The table below lists the maximum zone-centre phonon frequency without LO shift, minimum optical phonon frequency and mean nearest-neighbour distance of 18 crystals of two elements, all calculated with PBEsol in VASP.

\begin{tabular}{lrrrr}
\hline
crystal & structure & max. phonon at Γ, no LO shift (cm⁻¹) & min. optical phonon at Γ (cm⁻¹) & mean nearest-neighbour distance (Å) \\
\hline
SiO2 & P6\_422 & 1179 & -67 & 1.6169 \\
In2Te5 & I4/m & 187 & 39 & 2.8562 \\
ZnS & P6\_222 & 336 & 50 & 2.3558 \\
Sn3As4 & P-43m & 220 & 56 & 2.6520 \\
LuMg2 & cubic Laves & 365 & 71 & 3.1216 \\
IrTe2 & Pnnm & 196 & 75 & 2.6591 \\
Ca3Sb2 & P-3m1 & 188 & 81 & 3.1478 \\
GeS2 & I-42d & 396 & 91 & 2.2292 \\
TiRu & P4/nmm & 310 & 95 & 2.5185 \\
CoRh & NiAs type & 273 & 97 & 2.5669 \\
PtTe2 & CdI2 type & 170 & 106 & 2.6949 \\
Pd5Mo & P-62m & 233 & 111 & 2.7193 \\
WAs2 & C2/m & 298 & 118 & 2.5407 \\
Si7Ge & R3 & 450 & 118 & 2.3501 \\
Ni3Pd & Pmmm & 273 & 126 & 2.4567 \\
TaAl2 & I4/mmm & 303 & 161 & 2.7856 \\
Mg2Cu & antifluorite & 246 & 194 & 2.6920 \\
CoB & Pnma & 725 & 208 & 1.9525 \\
\hline
\end{tabular}

The largest mean nearest-neighbour distance belongs to Ca3Sb2, at 3.1478 Å. At the other end sits SiO2, whose mean nearest-neighbour distance of 1.6169 Å is the smallest in the table. Next, compare mean nearest-neighbour distance and maximum zone-centre phonon frequency without LO shift. In this table, a larger mean nearest-neighbour distance usually goes along with a lower maximum zone-centre phonon frequency without LO shift. Exceptions do occur, such as LuMg2 compared with Sn3As4. With 3.1216 Å against 2.6520 Å, LuMg2 has the larger mean nearest-neighbour distance, but its maximum zone-centre phonon frequency without LO shift (365 cm⁻¹) is higher than that of Sn3As4 (220 cm⁻¹).

Here is a simple rule for reading the table: a negative phonon frequency is really an imaginary one. If such a value appears, the structure is not stable in this form.